## Calculated formation energy and effective hole mass of crystals of space group R32

Quantum ESPRESSO was used with PBEsol to calculate the formation energy and effective hole mass of 9 crystals of space group R32. The table gives the results.

```
crystal,formation energy (eV/atom),hole mass (mₑ)
Sc3BiO6,-2.99,6.48
BaHfAl2O6,-2.98,1.06
Sc2ZrPbO6,-2.90,2.92
Y2ZrPbO6,-2.85,2.88
La2ZrPbO6,-2.70,2.11
LaYAl2S6,-1.55,0.45
LaYAl2Se6,-1.25,0.29
Mg6As2PBr3,-0.78,0.49
GaInS3,-0.56,0.62
```

Sc3BiO6 has the largest effective hole mass in the table, at 6.48 mₑ. LaYAl2Se6 has the smallest, at 0.29 mₑ. The formation energy tends to fall as the effective hole mass rises. It is mostly lower where the effective hole mass is larger. Check Y2ZrPbO6 and BaHfAl2O6 for yourself. Y2ZrPbO6 has the larger effective hole mass (2.88 mₑ, against 1.06 mₑ for BaHfAl2O6), yet its formation energy (−2.85 eV/atom) is higher than that of BaHfAl2O6 (−2.98 eV/atom). GaInS3 and LaYAl2S6 form another exception. GaInS3 has the larger effective hole mass, 0.62 mₑ against 0.45 mₑ. Its formation energy is nonetheless higher, −0.56 eV/atom against −1.55 eV/atom. 5 crystals in the table contain oxygen. Their mean effective hole mass is 3.09 mₑ. The others average 0.46 mₑ.